# Crystals of space group Cmm2: shear modulus, bulk modulus and band gap

Calculated shear modulus, bulk modulus and band gap are tabulated for 13 crystals of space group Cmm2. Calculations were done with PBE in the unnamed code.

| crystal | shear modulus (GPa) | bulk modulus (GPa) | band gap (eV) |
|---|---|---|---|
| TaWMo2 | 113.9 | 254 | 0.000 |
| NbWMo2 | 109.6 | 247 | 0.000 |
| HfSiGeSnO8 | 113.6 | 212 | 1.852 |
| Y2Sc3In3N8 | 104.5 | 168 | 1.267 |
| Y2Al3In3N8 | 45.7 | 136 | 1.074 |
| Al2In2AsP3 | 36.4 | 67 | 1.191 |
| Ga2In2AsP3 | 37.0 | 64 | 0.418 |
| Zn3CdTe2S2 | 22.3 | 50 | 0.663 |
| Zn3CdTe2Se2 | 20.8 | 46 | 0.650 |
| NaSc3HgSb2As2 | 11.7 | 41 | 0.172 |
| NbAu3Se2S2 | 17.9 | 33 | 0.418 |
| SrZrAg2Se4 | 11.6 | 23 | 0.994 |
| BaZrAg2Te4 | 8.7 | 18 | 1.289 |

The bulk modulus and the band gap appear unrelated here.